**Crystals that contain iodine: minimum direct gaps**

We calculated the minimum direct gaps of 9 crystals that contain iodine with HSE06@PBE in GPAW 26.7.0, and the results are listed below. All calculations start from crystal structures relaxed with PBE+D3(BJ). The mean atomic mass is fixed by the formula, so it is not a calculated result like the rest.

\begin{tabular}{lrr}
\hline
crystal & minimum direct gap (eV) & mean atomic mass (u) \\
\hline
Na3HI2 (P4/mmm) & 4.800 & 53.96 \\
SrHI (P4/nmm) & 4.136 & 71.84 \\
MgI2 (R-3m) & 4.617 & 92.70 \\
SbSI (Pnma) & 2.326 & 93.57 \\
BaI2 (P-62m) & 3.817 & 130.38 \\
BaI2 (Pnma) & 4.166 & 130.38 \\
BiI3 (P-31m) & 2.786 & 147.42 \\
Au2IBr (I4\_1md) & 2.542 & 150.19 \\
AuI (P4\_2/ncm) & 2.505 & 161.94 \\
\hline
\end{tabular}

On the whole, crystals with a higher mean atomic mass have a smaller minimum direct gap, though not every pair follows this. Not all crystals follow this pattern. The mean atomic mass is higher for BiI3 (147.42 u) than for SbSI (93.57 u), whereas the minimum direct gap of BiI3 (2.786 eV) is larger than that of SbSI (2.326 eV). No crystal here goes above the minimum direct gap of Na3HI2, which is 4.800 eV, or below that of SbSI, which is 2.326 eV. The mean atomic mass of MgI2, 92.70 u, is very close to that of SbSI, 93.57 u. Their minimum direct gap is not: 4.617 eV for MgI2 and 2.326 eV for SbSI.